**Calculated maximum gap near the Fermi level and distance to the site's neighbours for selenium-doped crystals**

For 20 selenium-doped crystals we have calculated the maximum gap near the Fermi level and distance to the site's neighbours with PBE, and the runs were done in VASP 6.6.1. The results are tabulated below.

| crystal | crystal structure | defect | max. gap near the Fermi level (eV) | mean distance to neighbours (Å) |
|---|---|---|---|---|
| Mg2Cd3Te5 | R3m | Se-doped, cell of 30 atoms | 1.0 | 2.716 |
| BiSb3Te3S3 | – | Se-doped, sheet, cell of 20 atoms | 0.8 | 3.035 |
| NaAgCl2 | P2/m | Se-doped, cell of 24 atoms | 1.6 | 2.765 |
| CaCd2P2 | P-3m1 | Se-doped, cell of 30 atoms | 0.7 | 2.982 |
| CdS | wurtzite | Se-doped, cell of 36 atoms | 1.1 | 2.660 |
| Ga2AsP | P3m1 | Se-doped, cell of 36 atoms | 0.5 | 2.592 |
| In2CdS4 | spinel | Se-doped, cell of 28 atoms | 0.9 | 2.722 |
| MgCd3S4 | P-43m | Se-doped, cell of 32 atoms | 1.5 | 2.638 |
| LiCl | wurtzite | Se-doped, cell of 36 atoms | 3.8 | 2.608 |
| SiP | – | Se-doped, sheet, cell of 36 atoms | 1.6 | 2.418 |
| BiSbTe3 | – | Se-doped, sheet, cell of 20 atoms | 0.8 | 2.876 |
| AlP | zinc blende | Se-doped, cell of 32 atoms | 1.4 | 2.558 |
| ZnTe | zinc blende | Se-doped, cell of 32 atoms | 1.0 | 2.531 |
| AlAs | wurtzite | Se-doped, cell of 36 atoms | 1.5 | 2.574 |
| Si2GeN4 | Cc | Se-doped, cell of 28 atoms | 1.4 | 2.293 |
| CsCl | rock salt | Se-doped, cell of 32 atoms | 3.4 | 3.636 |
| Si3N4 | P6_3/m | Se-doped, cell of 28 atoms | 1.7 | 2.301 |
| TlI | rock salt | Se-doped, cell of 32 atoms | 1.9 | 3.196 |
| Al5GaAs3P3 | Cm | Se-doped, cell of 24 atoms | 1.2 | 2.570 |
| PbICl | Pnma | Se-doped, cell of 24 atoms | 2.3 | 3.006 |

Sorting by maximum gap near the Fermi level does not bring the distance to the site's neighbours into any recognisable order here. Distance to the site's neighbours runs from 2.293 Å for Se-doped Si2GeN4 up to 3.636 Å for Se-doped CsCl. The 3 crystals that contain silicon have a mean distance to the site's neighbours of 2.337 Å, against 2.804 Å for the others.